We computed the elastic constant C44 and transverse speed of sound of 9 crystals of space group P6_3mc at the Stillinger-Weber level in LAMMPS 22 Jul 2025, and the table gathers the values.

| crystal | C44 (GPa) | transverse speed of sound (km/s) |
|---|---|---|
| ZnHg3S4 | 18.85 | 1.772 |
| Hg2SeS | 19.20 | 1.632 |
| ZnS | 20.51 | 2.332 |
| HgS | 21.88 | 1.775 |
| HgCdSe2 | 22.25 | 1.875 |
| ZnHgS2 | 22.93 | 2.140 |
| ZnSe | 25.10 | 2.267 |
| CdHgS2 | 29.37 | 2.272 |
| CdS | 39.03 | 2.938 |

Crystals with a higher elastic constant C44 tend to have a higher transverse speed of sound as well, though not necessarily without exceptions. One exception is given by ZnHgS2 and ZnS: the elastic constant C44 is higher for ZnHgS2 (22.93 GPa) than for ZnS (20.51 GPa), while the transverse speed of sound is lower for ZnHgS2 (2.140 km/s) than for ZnS (2.332 km/s). Down the group, the elastic constant C44 shows no steady trend: ZnS 20.51 GPa, CdS 39.03 GPa, HgS 21.88 GPa. Splitting the table, we find a mean elastic constant C44 of 30.22 GPa for the 3 crystals that contain cadmium and of 21.41 GPa for all others. CdS has the highest elastic constant C44 in the table, at 39.03 GPa, and ZnHg3S4 has the lowest elastic constant C44, at 18.85 GPa.